Transverse speed of sound, formation energy and Poisson's ratio of crystals with the half-Heusler structure

SevenNet-l3i5 calculations with SevenNet were performed for 17 crystals with the half-Heusler structure, and the resulting transverse speed of sound, formation energy and Poisson's ratio are given in the table.

\begin{tabular}{lrrr}
\hline
crystal & transverse speed of sound (km/s) & formation energy (eV/atom) & Poisson's ratio \\
\hline
BaHF & 2.25 & -2.1979 & 0.2597 \\
ScPtSb & 1.97 & -1.1868 & 0.3388 \\
NaLiS & 2.60 & -1.1472 & 0.3378 \\
ZrPtGe & 1.88 & -1.0091 & 0.3896 \\
PdPtSi & 1.77 & -0.7247 & 0.4160 \\
TiNiGe & 2.82 & -0.7110 & 0.3585 \\
CoPtSi & 1.82 & -0.5515 & 0.4096 \\
NbCoSi & 2.27 & -0.4966 & 0.4117 \\
TaCoSi & 1.81 & -0.4712 & 0.4130 \\
HfRuSi & 1.48 & -0.4606 & 0.4139 \\
VCoSi & 2.69 & -0.4284 & 0.4129 \\
MnPtSb & 1.44 & -0.3953 & 0.4078 \\
AlGaAu & 1.07 & -0.3369 & 0.4439 \\
AlInAu & 1.07 & -0.2725 & 0.4427 \\
VFeSb & 1.96 & -0.2491 & 0.4309 \\
VNiAs & 1.83 & -0.2383 & 0.4083 \\
AlCoCu & 1.73 & 0.0946 & 0.4390 \\
\hline
\end{tabular}

In most cases, the transverse speed of sound is lower where the Poisson's ratio is higher. One counterexample is found in VFeSb, whose Poisson's ratio is higher than that of MnPtSb (0.4309 against 0.4078) while its transverse speed of sound is higher (1.96 km/s against 1.44 km/s). Although the Poisson's ratios of NbCoSi and HfRuSi are almost equal, at 0.4117 and 0.4139, their transverse speeds of sound differ markedly, at 2.27 km/s and 1.48 km/s. The 3 crystals that contain aluminium show a mean transverse speed of sound of 1.29 km/s, compared with 2.04 km/s for the remaining ones.